Below are the calculated density, mean nearest-neighbour distance and band gap of 16 crystals that contain carbon. All values come from HSE06 calculations in the unnamed plane-wave code.

```
crystal              density (g/cm³)  mean nearest-neighbour distance (Å)  band gap (eV)
Ca2C (antifluorite)              2.5                                 2.72          0.831
ScTl3C3 (P6_3/mmc)               9.9                                 2.33          0.000
Zr4C3N (Pm-3m)                   6.8                                 2.33          0.000
YIn3C3 (P6_3/mmc)                6.9                                 2.31          1.095
Hf4C3N (Pm-3m)                  12.9                                 2.31          0.000
LuIn3C3 (P6_3/mmc)               8.3                                 2.30          0.991
ScIn3C3 (P6_3/mmc)               6.6                                 2.27          1.113
ScGa3C3 (P6_3/mmc)               5.7                                 2.09          1.093
ScAl3C3 (P6_3/mmc)               3.3                                 2.06          0.749
Ti3TaCN3 (P-6m2)                 6.8                                 2.05          0.000
TaNb3CN3 (P3m1)                  8.1                                 1.99          0.000
Al4C3 (R-3m)                     3.0                                 1.96          2.158
GeSiC2 (Cm)                      4.7                                 1.90          3.041
Mg2C3 (C2/m)                     2.6                                 1.68          2.358
Na2CO3 (P6_3/mmc)                2.4                                 1.68          4.985
Li2CO3 (P6_3/mmc)                2.1                                 1.60          5.769
```

Crystals with a larger band gap mostly have a smaller mean nearest-neighbour distance. The tendency fails for YIn3C3 and TaNb3CN3. Although YIn3C3 has the larger band gap, 1.095 eV against 0.000 eV, its mean nearest-neighbour distance of 2.31 Å is larger than the 1.99 Å of TaNb3CN3. Ca2C is also an exception: its band gap is larger than that of Ti3TaCN3 (0.831 eV against 0.000 eV), yet its mean nearest-neighbour distance is larger (2.72 Å against 2.05 Å). The mean nearest-neighbour distance increases steadily down the group in the series ScAl3C3 2.06 Å, ScGa3C3 2.09 Å, ScIn3C3 2.27 Å, ScTl3C3 2.33 Å.